## Crystals that contain indium, band gaps

Table of band gaps for 13 crystals that contain indium. The calculations were done in GPAW 26.7.0 with PBE+D3. Structures come from an earlier relaxation with PBE+D3(BJ). The mean atomic mass is not a calculated result. It follows directly from the formula.

<table>
<tr><th>crystal</th><th>structure</th><th>band gap (eV)</th><th>mean atomic mass (u)</th></tr>
<tr><td>In4Au3Sn</td><td>P4mm</td><td>0.000</td><td>146.11</td></tr>
<tr><td>InBi2SbTe6</td><td>Cm</td><td>0.000</td><td>142.01</td></tr>
<tr><td>In2Te5</td><td>Cmc2_1</td><td>0.589</td><td>123.95</td></tr>
<tr><td>In2Te3</td><td>R-3m</td><td>0.000</td><td>122.49</td></tr>
<tr><td>InTe</td><td>R3m</td><td>0.217</td><td>121.21</td></tr>
<tr><td>InSe</td><td>R3m</td><td>0.293</td><td>96.90</td></tr>
<tr><td>GaIn3TeSe2S</td><td>P31m</td><td>0.394</td><td>91.47</td></tr>
<tr><td>Ga6In6Te2Se9S</td><td>P31m</td><td>0.372</td><td>87.72</td></tr>
<tr><td>GaInSe2</td><td>P-3m1</td><td>0.423</td><td>85.62</td></tr>
<tr><td>InCuP2Se6</td><td>P-31c</td><td>0.162</td><td>71.41</td></tr>
<tr><td>In2BrClO2</td><td>Pmm2</td><td>2.123</td><td>62.83</td></tr>
<tr><td>InB2As3</td><td>P-3m1</td><td>0.000</td><td>60.20</td></tr>
<tr><td>InBPN</td><td>P3m1</td><td>0.000</td><td>42.65</td></tr>
</table>

Sorting by band gap leaves the mean atomic mass column without any clear trend.

Band gaps calculated with PBE+D3 are usually smaller than measured ones.